Computed density and volume per atom of crystals of space group C2/m

This table covers 19 crystals of space group C2/m. Its columns show the density and volume per atom. Each value is the result of a calculation with optB86b-vdW, done in VASP.

```
crystal	density (g/cm³)	volume per atom (Å³)
Pt4SiGe	15.05	16.200
Al5Ni	3.62	14.813
Sr2LaTaAs4	6.32	26.102
ZrTiSn2S8	3.90	22.444
Zr3TiNb2N6	7.28	11.238
Zr4CN3	7.10	12.240
TiAl5	3.11	16.282
Al5Cu	3.55	15.489
AsPTe3	6.00	27.040
Sb4Te3S3	5.51	29.126
Cd2Ge3	6.93	21.219
Hf4CN3	13.57	11.748
InSe	6.09	26.431
Mg2Ge3	4.52	19.596
Zr2TiSnS8	3.76	22.283
Si	2.21	21.064
Si3Ge	3.09	21.071
Pd4SiGe	9.14	15.943
Se	5.77	22.728
```

The density and the volume per atom vary here without a clear connection. To find the density, take the mean atomic mass in u. Divide it by the volume per atom in Å³. Then multiply by 1.6605. The answer is in g/cm³. On average, the volume per atom is 11.742 Å³ for the 3 crystals that contain nitrogen, and 21.114 Å³ for the others. Sb4Te3S3 has the largest volume per atom in the table, at 29.126 Å³. Zr3TiNb2N6 has the smallest, at 11.238 Å³.